Calculated density of states near the Fermi level and Fermi velocity of crystals of four elements

This entry covers 7 crystals of four elements. Their density of states near the Fermi level and Fermi velocity were calculated with PBE+rVV10L, using VASP 6.6.1. PBE was used for the preceding structure relaxation. Unlike the other columns, the mean atomic mass follows directly from the formula.

| crystal | structure | DOS within 0.2 eV of the Fermi level (states/eV per atom) | mean Fermi velocity (×10⁵ m/s) | mean atomic mass (u) |
|---|---|---|---|---|
| TiWGeC | R3m | 0.63 | 4.29 | 79.09 |
| TiMnBiAs | P3m1 | 0.74 | 3.16 | 96.68 |
| TiMnSbAs | P3m1 | 0.69 | 3.10 | 74.87 |
| TiAlWC | R3m | 0.61 | 3.27 | 67.67 |
| TiVWC | R3m | 0.78 | 2.30 | 73.67 |
| TiWSiC | R3m | 0.74 | 3.82 | 67.95 |
| ZnSiSbAs | R3m | 0.34 | 4.36 | 72.54 |

Of all entries, ZnSiSbAs shows the highest Fermi velocity (4.36 ×10⁵ m/s). The lowest Fermi velocity belongs to TiVWC (2.30 ×10⁵ m/s). The density of states near the Fermi level tends to fall as the Fermi velocity rises. Some crystals do not follow this.

Compare TiWSiC with TiMnSbAs. The Fermi velocity of TiWSiC is higher, at 3.82 ×10⁵ m/s versus 3.10 ×10⁵ m/s. Its density of states near the Fermi level, at 0.74 states/eV per atom versus 0.69 states/eV per atom, is higher all the same. TiWGeC and ZnSiSbAs have nearly the same Fermi velocity, at 4.29 ×10⁵ m/s and 4.36 ×10⁵ m/s. Their density of states near the Fermi level differs clearly, at 0.63 states/eV per atom and 0.34 states/eV per atom.